Band gap and electronic permittivity across crystals that contain carbon

For 9 crystals that contain carbon, I give the band gap and electronic permittivity below. These are calculated values, obtained with r2SCAN+D3(BJ) as implemented in the unnamed plane-wave code. Before these calculations, all structures were relaxed with r2SCAN.

```
crystal        band gap (eV)  electronic relative permittivity
NaC (Immm)             3.788                              2.52
NaLiC2 (Imm2)          3.797                              2.71
LiC (Immm)             3.755                              3.14
LaCO (C2/m)            3.390                              4.34
La4C4SO3 (Cm)          2.859                              4.59
La2C2SO (Cm)           2.467                              4.82
La4C4S3O (Cm)          2.281                              5.33
LaCS (C2/m)            2.008                              5.87
SiC (R3m)              2.388                              6.62
```

Crystals with a higher electronic permittivity mostly have a smaller band gap, though not in every case. Compare NaLiC2 with NaC: NaLiC2 has the higher electronic permittivity (2.71 versus 2.52), but a band gap (3.797 eV) that is larger than that of NaC (3.788 eV). For the 4 entries that contain sulfur, the mean band gap comes to 2.404 eV. For the others it is 3.424 eV.